The table lists the Debye temperature and minimum optical phonon frequency of 13 crystals of two elements. All values were calculated with EAM in LAMMPS 22 Jul 2025.

| crystal | structure | elastic Debye temperature (K) | min. optical phonon at Γ (cm⁻¹) |
|---|---|---|---|
| Ag2Au5 | R-3m | 177.7 | 23.72 |
| AuPt3 | Cu3Au type | 203.9 | 85.78 |
| AlPt4 | I4/m | 252.0 | 91.75 |
| Fe3Pt5 | Pm | 265.1 | 56.72 |
| FePd3 | C2/m | 311.5 | 96.14 |
| TaW4 | Fmmm | 350.5 | 69.21 |
| Co3Pd | R-3m | 361.5 | 77.15 |
| Ni3Pd | P4/mmm | 361.8 | 113.16 |
| TaW7 | Im-3m | 362.7 | 118.48 |
| CoW7 | Cmmm | 365.5 | 108.31 |
| Ni3Pd | Cu3Au type | 368.9 | 160.16 |
| W6Mo | C2/m | 387.0 | 94.34 |
| ReW3 | Immm | 391.2 | 116.93 |

At the top of the range in minimum optical phonon frequency stands Ni3Pd (Cu3Au type), with 160.16 cm⁻¹. At the bottom stands Ag2Au5, with 23.72 cm⁻¹. In most cases, a higher minimum optical phonon frequency goes with a higher Debye temperature. Exceptions may occur. Against this tendency, the Debye temperature of AlPt4 (252.0 K) is lower than that of TaW4 (350.5 K), although AlPt4 has a higher minimum optical phonon frequency (91.75 cm⁻¹ against 69.21 cm⁻¹).